## Defect formation energy, maximum shift of a host atom and maximum gap near the Fermi level for lithium interstitials in crystals that contain nitrogen

The defect formation energy, maximum shift of a host atom and maximum gap near the Fermi level given below for 10 lithium interstitials in crystals that contain nitrogen were obtained from PBE calculations performed with VASP.

```
crystal    crystal structure                             defect  defect formation energy (eV)  max. shift of a host atom (Å)  max. gap near the Fermi level (eV)
AlN                 wurtzite  Li interstitial, cell of 37 atoms                          4.01                            0.1                                 4.0
GaAl3N4                   Cm  Li interstitial, cell of 33 atoms                          3.25                            0.2                                 3.2
Si5GeN8                  I-4  Li interstitial, cell of 29 atoms                          3.87                            0.2                                 2.9
GaAlN2                  P3m1  Li interstitial, cell of 37 atoms                          2.94                            0.1                                 2.7
Ge2SiN4                I-42d  Li interstitial, cell of 29 atoms                          2.66                            0.2                                 2.1
ScAl2InN4                 Pm  Li interstitial, cell of 33 atoms                          1.58                            0.2                                 1.9
Si3Ge3N8                R-3m  Li interstitial, cell of 29 atoms                          2.67                            0.3                                 1.5
ZnSiN2                   R3m  Li interstitial, cell of 29 atoms                          0.53                            2.0                                 1.3
AlGa4InN6               P3m1  Li interstitial, cell of 37 atoms                          0.93                            0.1                                 1.1
Sc3AlN4                Pm-3m  Li interstitial, cell of 33 atoms                          2.28                            0.8                                 0.5
```

The Li interstitial in AlN shows the highest defect formation energy of all entries, 4.01 eV. At the other end of the range lies the Li interstitial in ZnSiN2, with 0.53 eV. Crystals with a higher defect formation energy generally also have a larger maximum gap near the Fermi level, although the trend is not without exceptions. The Li interstitial in Sc3AlN4 and the Li interstitial in ZnSiN2 provide a counterexample. The defect formation energy of the Li interstitial in Sc3AlN4 is higher (2.28 eV against 0.53 eV), but the maximum gap near the Fermi level of the Li interstitial in Sc3AlN4 is smaller (0.5 eV against 1.3 eV). Defect energies are reported for neutral defects, with atoms exchanged with the pure elements.